**Minimum direct gap and volume per atom of crystals that contain zirconium**

PBEsol calculations in VASP gave the minimum direct gap and volume per atom listed here for 13 crystals that contain zirconium.

| crystal | minimum direct gap (eV) | volume per atom (Å³) |
|---|---|---|
| Zr2HfTiS8 (I-42m) | 0.6 | 19.738 |
| Mg2ZrHfO6 (Fm-3m) | 0.8 | 13.331 |
| ZrHf2Si2GeN8 (C2) | 1.8 | 11.893 |
| NaScZr2O6 (P4/mmm) | 2.0 | 13.175 |
| Ba4Zr3TiO12 (P4/mmm) | 2.0 | 14.138 |
| ZrHf2TiO8 (R3m) | 2.0 | 10.270 |
| Ba4ZrTiSn2O12 (I4/mmm) | 2.1 | 13.874 |
| ZrTi2Pb3O9 (Pm) | 2.2 | 13.173 |
| Ba2Sc4ZrTiO12 (Pm) | 2.6 | 12.457 |
| Cs4ZrGeCl12 (R-3m) | 2.6 | 30.165 |
| BaZr2SnO6 (Pmm2) | 3.0 | 14.575 |
| Zr2HfTiO8 (Cm) | 3.1 | 13.391 |
| BaZr3Pb2O9 (Amm2) | 3.4 | 14.561 |

The volume per atom says little about the minimum direct gap in this set of crystals. Mean volume per atom: 13.294 Å³ for the 10 crystals that contain oxygen, 20.599 Å³ for the others.